Below are 12 crystals that contain sulfur. Their density, mean nearest-neighbour distance and net spin moment per atom come from calculations with PBEsol in VASP 6.6.1.

```
crystal	density (g/cm³)	mean nearest-neighbour distance (Å)	net moment per atom (μB)
CsTmS2 (R-3m)	5.5	2.897	0.5
V2Te2S (P-6m2)	6.1	2.488	0.2
MgCr4S6 (R-3)	4.3	2.352	0.0
V4FeS8 (F-43m)	4.1	2.243	0.4
GdAgSeS (I4_1md)	6.9	2.664	1.8
MnCoS (P-43m)	6.1	2.296	1.2
Fe2SO (C2/m)	5.8	2.168	0.0
MnWSeS (P3m1)	9.7	2.446	0.8
Eu2SeS (P4/mmm)	6.9	2.921	3.5
Nd2S3 (P-3m1)	5.4	2.766	1.2
CaTi2S4 (Imma)	3.0	2.388	0.3
Mn4CdS5 (R-3m)	5.1	2.501	1.7
```

In most cases, a larger net spin moment per atom goes with a larger mean nearest-neighbour distance. There may be exceptions. MnCoS does not fit the trend when compared with V2Te2S. It has the larger net spin moment per atom of the two (1.2 μB and 0.2 μB). However, its mean nearest-neighbour distance is smaller (2.296 Å and 2.488 Å). Taking only the 3 crystals that contain selenium, the mean net spin moment per atom is 2.0 μB. Taking all the others, it is 0.6 μB.